We calculate the mean nearest-neighbour distance and density of 6 crystals of two elements with AM05, running VASP, and collect the results in this table. The calculations do not produce the mean atomic mass. We compute it from the formula.

| crystal | structure | mean nearest-neighbour distance (Å) | density (g/cm³) | mean atomic mass (u) |
|---|---|---|---|---|
| MgF2 | fluorite | 2.14 | 3.42 | 21 |
| Mg3Sc | Cu3Au type | 3.17 | 2.17 | 29 |
| TiC | P6_3mc | 2.02 | 4.31 | 30 |
| CoSi2 | fluorite | 2.30 | 5.13 | 38 |
| CuO | wurtzite | 1.90 | 5.97 | 40 |
| ZnSe | wurtzite | 2.45 | 5.29 | 72 |

The data show a tendency for the mean atomic mass to follow the density, so crystals with a higher density mostly show a higher mean atomic mass. The tendency does not hold for MgF2 and Mg3Sc. Although MgF2 has a higher density (3.42 g/cm³, against 2.17 g/cm³ for Mg3Sc), its mean atomic mass of 21 u is lower than the 29 u of Mg3Sc. The atoms of Mg3Sc occupy 22.60 Å³ each, compared with 10.07 Å³ for MgF2. This larger volume per atom outweighs the heavier atoms and makes Mg3Sc the less dense of the two. At 5.97 g/cm³, the density of CuO is the highest in the table. Mg3Sc sits at the other end with 2.17 g/cm³.